### Results for crystals that contain germanium: effective electron mass, mean nearest-neighbour distance and formation energy

This table lists the effective electron mass, mean nearest-neighbour distance and formation energy of 7 crystals that contain germanium. All values were calculated with vdW-DF in SIESTA.

| crystal | electron mass (mₑ) | mean nearest-neighbour distance (Å) | formation energy (eV/atom) |
|---|---|---|---|
| Ge2N2O (Cmc2_1) | 0.333 | 1.85 | −0.46 |
| HgGe2Br6 (P-3m1) | 0.654 | 2.90 | −1.04 |
| Li4GeS4 (Cmcm) | 0.723 | 2.36 | −1.21 |
| Li4GeS3O (Cmc2_1) | 0.996 | 2.11 | −1.37 |
| Ge2SnO6 (C2) | 0.416 | 1.83 | −1.44 |
| SiGeSnO6 (P1) | 0.493 | 1.75 | −1.82 |
| Li8Ge2SO7 (Pm) | 0.562 | 1.93 | −1.95 |

Crystals with a larger effective electron mass tend to have a larger mean nearest-neighbour distance as well. Li4GeS3O and HgGe2Br6 break the pattern. Li4GeS3O has the larger effective electron mass, at 0.996 mₑ against 0.654 mₑ. Its mean nearest-neighbour distance, 2.11 Å, is smaller than the 2.90 Å of HgGe2Br6. The mean nearest-neighbour distance spans a range from 1.75 Å for SiGeSnO6 to 2.90 Å for HgGe2Br6.